For 10 crystals of the Cu3Au type, the table gives the density of states near the Fermi level and elastic constant C12 as calculated with PBEsol. The calculations were run in Quantum ESPRESSO 7.5. Unlike the other columns, the mean atomic mass was not calculated but taken from the formula.

```
crystal  mean atomic mass (u)  DOS within 0.2 eV of the Fermi level (states/eV per atom)  C12 (GPa)
Ba3Ca                     113                                                       1.94        9.9
Ti3Sn                      66                                                       1.37      120.6
ZrCo3                      67                                                       1.20      166.6
Ru3Mo                     100                                                       0.89      250.2
Ru3W                      122                                                       0.86      259.1
TiZn3                      61                                                       0.76      101.8
ZrZn3                      72                                                       0.64       93.3
HfZn3                      94                                                       0.59      101.2
VZn3                       62                                                       0.46      104.5
MgCd3                      90                                                       0.37       44.6
```

The elastic constant C12 does not follow the density of states near the Fermi level in any obvious pattern here.